# Silicon-doped crystals: substitution energy and density of states near the Fermi level

Listed below are 8 silicon-doped crystals together with their substitution energy and density of states near the Fermi level, each obtained from a PBEsol calculation in GPAW 26.7.0.

```
crystal	crystal structure	defect	substitution energy (eV)	DOS within 0.4 eV of the Fermi level (states/eV per atom)
LiMgSb	half-Heusler	Si-doped, cell of 24 atoms	1.740	0.28
HfNb2CN2	P-3m1	Si-doped, cell of 24 atoms	3.047	0.35
Al2CuRu	P4/mmm	Si-doped, cell of 32 atoms	0.184	0.30
Ga	Cmce	Si-doped, cell of 32 atoms	0.429	0.23
HfTiGa4	I-4m2	Si-doped, cell of 24 atoms	0.180	0.39
GaBSb2	R3m	Si-doped, cell of 28 atoms	-0.090	0.11
TiNbAl2Ru4	P4/mmm	Si-doped, cell of 32 atoms	-0.623	0.55
Ge2SnC	R3m	Si-doped, cell of 28 atoms	-0.002	0.08
```

The substitution energy ranges from -0.623 eV for Si-doped TiNbAl2Ru4 up to 3.047 eV for Si-doped HfNb2CN2. Within this set, knowing the density of states near the Fermi level of a crystal says little about its substitution energy. The defects are neutral, and their energies are for atoms exchanged with the pure elements.